The table below lists the density of states near the Fermi level and shear modulus of 13 crystals of two elements, calculated with PBE in VASP 6.6.1.

```
crystal    structure  DOS within 0.2 eV of the Fermi level (states/eV per atom)  shear modulus (GPa)
ZrZn3     Cu3Au type                                                      0.678                   46
AgAu         WC type                                                      0.292                   26
HfCo       CsCl type                                                      0.757                   62
NbAl            Cmmm                                                      0.478                   70
CaPd2    cubic Laves                                                      0.573                   38
V2W      cubic Laves                                                      0.552                   96
NiCu3     Cu3Au type                                                      0.544                   51
CdAg       CsCl type                                                      0.267                   17
TiAs     zinc blende                                                      1.066                    5
AlGa            R-3m                                                      0.416                   11
TaP          WC type                                                      0.150                  125
Al3Co     Cu3Au type                                                      0.387                   59
GePb     zinc blende                                                      0.193                   16
```

The data do not indicate a systematic dependence of the shear modulus on the density of states near the Fermi level. Of all entries, TaP has the highest shear modulus and TiAs the lowest shear modulus, at 125 GPa and 5 GPa respectively.